Below, 7 point defects in crystals that contain zirconium are listed together with their distance to the site's neighbours and substitution energy. All values were obtained from calculations with PET-MAD-S 1.6 in UPET.

| crystal | crystal structure | defect | mean distance to neighbours (Å) | substitution energy (eV) |
|---|---|---|---|---|
| ZrV2 | cubic Laves | Sc-doped, cell of 24 atoms | 3.1135 | 0.5 |
| Zr6FeTe2 | P-62m | Br-doped, cell of 27 atoms | 2.9878 | 1.5 |
| ZrTe | WC type | I-doped, cell of 36 atoms | 2.9579 | 1.5 |
| Zr2AlC | P6_3/mmc | S-doped, cell of 32 atoms | 2.4477 | -0.8 |
| Zr2Ti3N5 | R-3m | Hf-doped, cell of 40 atoms | 2.2324 | 0.0 |
| ZrVN2 | P-3m1 | Ti-doped, −4.5% biaxial strain in the (0001) plane, cell of 36 atoms | 2.2244 | -1.1 |
| ZrO2 | P4_2/nmc | Pd-doped, cell of 48 atoms | 2.0152 | 11.0 |

Among the crystals listed, Pd-doped ZrO2 has the highest substitution energy, at 11.0 eV, and Ti-doped ZrVN2 the lowest, at -1.1 eV. The distance to the site's neighbours shows no clear dependence on the substitution energy among these crystals.